Density of states near the Fermi level and change in volume per atom of silver-doped crystals

For this part of the report, 8 silver-doped crystals were calculated with r2SCAN in GPAW, and their density of states near the Fermi level and change in volume per atom are given in the table.

```
crystal  crystal structure                      defect  DOS within 0.4 eV of the Fermi level (states/eV per atom)  change in volume (%)
Co                     fcc  Ag-doped, cell of 27 atoms                                                      0.730                  2.09
Al2Pt         antifluorite  Ag-doped, cell of 24 atoms                                                      0.365                  0.92
Al5Ni2            P6_3/mmc  Ag-doped, cell of 28 atoms                                                      0.309                  3.29
Cu                     fcc  Ag-doped, cell of 27 atoms                                                      0.287                  1.98
SrAuSi3               I4mm  Ag-doped, cell of 25 atoms                                                      0.264                  0.29
LiAl2Pd            Heusler  Ag-doped, cell of 32 atoms                                                      0.204                  1.13
HfTiB4              P6/mmm  Ag-doped, cell of 24 atoms                                                      0.154                  2.77
CuAsS                 Pnma  Ag-doped, cell of 24 atoms                                                      0.076                  2.42
```

Of all the crystals in the table, Ag-doped Co had the highest density of states near the Fermi level (0.730 states/eV per atom), and Ag-doped CuAsS had the lowest density of states near the Fermi level (0.076 states/eV per atom). Sorting the crystals by change in volume per atom did not bring them into any recognisable order of density of states near the Fermi level.